Here are 14 zinc vacancies with their outward shift of the neighbours and defect formation energy. These values come from PBEsol calculations run in Quantum ESPRESSO.

```
crystal     crystal structure                                      defect  mean outward shift of neighbours (Å)  defect formation energy (eV)
MgZn5O6                    R3  Zn vacancy (site 3 of 3), cell of 23 atoms                                 0.287                         5.699
MgZnO2                   P3m1  Zn vacancy (site 1 of 3), cell of 35 atoms                                 0.270                         5.685
ZnSnN2                    R3m                Zn vacancy, cell of 27 atoms                                 0.177                         4.505
Zn3CdO4                  P3m1  Zn vacancy (site 1 of 3), cell of 31 atoms                                 0.159                         5.480
InGaZnO4                  R3m                Zn vacancy, cell of 27 atoms                                 0.154                         6.060
MgZn3O4                 Pm-3m                Zn vacancy, cell of 31 atoms                                 0.143                         3.784
ZnPbO2                 P4/nmm                Zn vacancy, cell of 31 atoms                                 0.133                         2.898
Zn2SiO4                 I-42d                Zn vacancy, cell of 27 atoms                                 0.095                         6.432
ZnGeN2                   R-3m                Zn vacancy, cell of 27 atoms                                 0.086                         2.267
Mg3ZnO4                  R-3m                Zn vacancy, cell of 31 atoms                                 0.079                         5.457
NbZn3              Cu3Au type                Zn vacancy, cell of 31 atoms                                -0.025                         2.473
HfZn2             cubic Laves                Zn vacancy, cell of 23 atoms                                -0.074                         1.838
Ti3Zn3N                 Fd-3m  Zn vacancy (6-fold site), cell of 27 atoms                                -0.137                         1.702
Zn2HgTe2Se              I-4m2                Zn vacancy, cell of 29 atoms                                -0.165                         2.037
```

The outward shift of the neighbours ranges from -0.165 Å for the Zn vacancy in Zn2HgTe2Se up to 0.287 Å for the Zn vacancy in MgZn5O6. Looking down the columns, crystals with a larger outward shift of the neighbours usually also show a higher defect formation energy. Compare the Zn vacancy in ZnSnN2 with the Zn vacancy in Zn2SiO4. Although the Zn vacancy in ZnSnN2 has the larger outward shift of the neighbours, 0.177 Å against 0.095 Å, its defect formation energy of 4.505 eV is lower than that of the Zn vacancy in Zn2SiO4, 6.432 eV. The 8 crystals that contain oxygen have a mean outward shift of the neighbours of 0.165 Å, and the rest have a mean of -0.023 Å.

The defect energies are for neutral defects, with atoms taken from or given to the pure elements.